Results for crystals of space group P6/mmm: volume per atom and density

The table lists the volume per atom and density of 9 crystals of space group P6/mmm, calculated with PBE in VASP. The mean atomic mass follows directly from each formula and is not a calculated quantity.

| crystal | volume per atom (Å³) | mean atomic mass (u) | density (g/cm³) |
|---|---|---|---|
| S3N2O | 12.7 | 23.37 | 3.1 |
| EuH4 | 14.8 | 31.20 | 3.5 |
| MoSi5 | 23.4 | 39.40 | 2.8 |
| CaCu3C2 | 11.8 | 42.46 | 6.0 |
| Si3As2 | 23.9 | 46.82 | 3.2 |
| ZrS2 | 23.0 | 51.78 | 3.7 |
| Mo3Si4 | 15.2 | 57.17 | 6.2 |
| YTiTe3 | 35.9 | 103.91 | 4.8 |
| ScBi2 | 29.2 | 154.31 | 8.8 |

Crystals with a higher mean atomic mass tend to have a larger volume per atom as well. CaCu3C2 and EuH4 depart from this. CaCu3C2 has the higher mean atomic mass (42.46 u against 31.20 u), yet its volume per atom is smaller (11.8 Å³ against 14.8 Å³). The largest volume per atom in the table belongs to YTiTe3 (35.9 Å³), the smallest to CaCu3C2 (11.8 Å³). With PBE, volumes are usually a little too large, which makes densities a little too low.